### Worked example: density, lattice parameter b and volume per atom for crystals of space group Pm

This exercise uses calculated data for 12 crystals of space group Pm. The table gives density, lattice parameter b and volume per atom, obtained with CHGNet 0.3.0+D3(BJ) in the chgnet package. The mean atomic mass is not a calculated result. It follows directly from the chemical formula.

```
crystal      mean atomic mass (u)  density (g/cm³)  b (Å)  volume per atom (Å³)
HfSi2SnO8                    40.1            6.624  2.955                  10.1
ZrHfSi2O8                    37.8            5.799  3.585                  10.8
ZrMoO5                       38.2            4.554  3.810                  13.9
GaIn3N4                      58.8            6.723  3.443                  14.5
Mo4Se7S                      80.7            6.891  3.272                  19.5
AlGa6InP8                    50.5            4.060  3.880                  20.7
GaInAsP                      72.6            5.081  4.042                  23.7
Zn8Te3Se3S2                  75.4            5.276  4.017                  23.7
ZrHfTeSeS2                   90.1            6.155  3.651                  24.3
Ga4In4Se7S                   82.7            5.338  3.774                  25.7
GaInSe2                      85.6            5.474  3.828                  26.0
Ga3InSb2As2                  89.7            5.561  4.168                  26.8
```

Look at the column for the lattice parameter b. Its largest entry, 4.168 Å, is that of Ga3InSb2As2. Its smallest entry, 2.955 Å, is that of HfSi2SnO8. There is a general trend between the lattice parameter b and the density. It is not strict, but a larger lattice parameter b mostly means a lower density. An exception to the trend: Ga3InSb2As2 has a larger lattice parameter b than ZrMoO5 (4.168 Å against 3.810 Å), but a higher density (5.561 g/cm³ against 4.554 g/cm³). Split the table into two groups. The 3 crystals that contain hafnium have a mean lattice parameter b of 3.397 Å. The others have a mean of 3.804 Å.